## The lattice parameters a of crystals with the rock-salt structure that contain sulfur

The values in the table come from PBEsol+D4 calculations in VASP and give the lattice parameters a of 7 crystals with the rock-salt structure that contain sulfur. We take the mean atomic mass directly from the formula rather than from the calculations.

| crystal | a (Å) | mean atomic mass (u) |
|---|---|---|
| MnS | 4.876 | 43.50 |
| MgS | 5.146 | 28.18 |
| CdS | 5.345 | 72.23 |
| EuS | 5.676 | 92.01 |
| TlS | 5.682 | 118.22 |
| PbS | 5.862 | 119.63 |
| BaS | 6.328 | 84.70 |

In most cases, a crystal with a higher mean atomic mass also has a larger lattice parameter a. TlS and BaS go against this tendency: TlS has the higher mean atomic mass (118.22 u against 84.70 u), yet its lattice parameter a is smaller (5.682 Å against 6.328 Å). The lattice parameter a is largest for BaS, at 6.328 Å, and smallest for MnS, at 4.876 Å.